# Calculated minimum optical phonon frequency and minimum direct gap of crystals of two elements

The table lists the minimum optical phonon frequency and minimum direct gap of 14 crystals of two elements. All values were calculated with r2SCAN+rVV10 in VASP.

| crystal | min. optical phonon at Γ (cm⁻¹) | minimum direct gap (eV) |
|---|---|---|
| GeS (R3m) | 143 | 0.51 |
| InTe (P-6m2) | 17 | 0.72 |
| CrSe2 (P6_3/mmc) | 25 | 0.75 |
| AlSb (wurtzite) | 48 | 1.38 |
| In2S3 (R-3m) | −83 | 1.38 |
| InSe (C2/m) | 61 | 1.59 |
| PtO2 (CdI2 type) | 522 | 2.23 |
| SnO (Pmn2_1) | 102 | 2.33 |
| AlN (P-6m2) | −249 | 2.42 |
| AlS (R-3m) | 92 | 2.79 |
| CdI2 (CdI2 type) | 58 | 3.08 |
| AlN (wurtzite) | 249 | 4.92 |
| B2O3 (R-3c) | 43 | 5.77 |
| CO (P2_13) | 49 | 6.34 |

In this table the minimum optical phonon frequency and the minimum direct gap show no clear relation. The minimum optical phonon frequency ranges from −249 cm⁻¹ for AlN (P-6m2) to 522 cm⁻¹ for PtO2. Check the phonon table for negative frequencies. Each one stands for an imaginary frequency. Their presence means that this form of the structure is not stable.